Table of density of states near the Fermi level and maximum atomic spin moment for films with (11-20) faces

For 8 films with (11-20) faces, density of states near the Fermi level and maximum atomic spin moment were computed at the LDA level with GPAW, as listed below. The calculations used structures previously relaxed with PBEsol.

```
crystal          crystal structure                    film  DOS within 0.2 eV of the Fermi level (states/eV per atom)  max. spin moment of an atom (μB)
SrMn2P2(11-20)               P-3m1                   7.5 Å                                                        0.7                             2.425
V2Cr3B10(11-20)                  –   7 Å, V at the surface                                                        0.7                             0.021
CoRh(11-20)                WC type                   7.9 Å                                                        1.8                             1.845
FeCo2(11-20)                 P-6m2                   6.1 Å                                                        1.1                             2.758
MnTe(11-20)               wurtzite                   8.9 Å                                                        0.6                             4.242
Co2PBr(11-20)                P-6m2                   4.8 Å                                                        0.8                             1.002
CrB2(11-20)                      –  7 Å, Cr at the surface                                                        0.7                             0.337
Cr3W2B10(11-20)                  –   7 Å, W at the surface                                                        0.7                             0.235
```

Sorting by density of states near the Fermi level gives no recognizable pattern in maximum atomic spin moment. The maximum atomic spin moment ranges from 0.021 μB for V2Cr3B10(11-20) to 4.242 μB for MnTe(11-20). Mean maximum atomic spin moment: 0.198 μB for the 3 entries that contain boron, 2.454 μB for the rest.